### Crystals with the Heusler structure that contain rhodium: formation energy and lattice parameter a

In this section I turn to 9 crystals with the Heusler structure that contain rhodium. Their formation energy and lattice parameter a, as listed below, come from calculations with PET-OMAD-S that I carried out in UPET.

\begin{tabular}{lrr}
\hline
crystal & formation energy (eV/atom) & a (Å) \\
\hline
LiSc2Rh & -0.535 & 6.47 \\
LiIn2Rh & -0.442 & 6.42 \\
HfInRh2 & -0.764 & 6.40 \\
TiInRh2 & -0.656 & 6.25 \\
TiZnRh2 & -0.766 & 6.01 \\
LiGa2Rh & -0.568 & 5.98 \\
LiAl2Rh & -0.699 & 5.98 \\
LiZn2Rh & -0.380 & 5.93 \\
LiTiRh2 & -0.641 & 5.93 \\
\hline
\end{tabular}

I can see no clear relation between formation energy and lattice parameter a in this table. Averaged over the 3 crystals that contain indium, the lattice parameter a is 6.36 Å. For the remaining crystals the mean is 6.05 Å.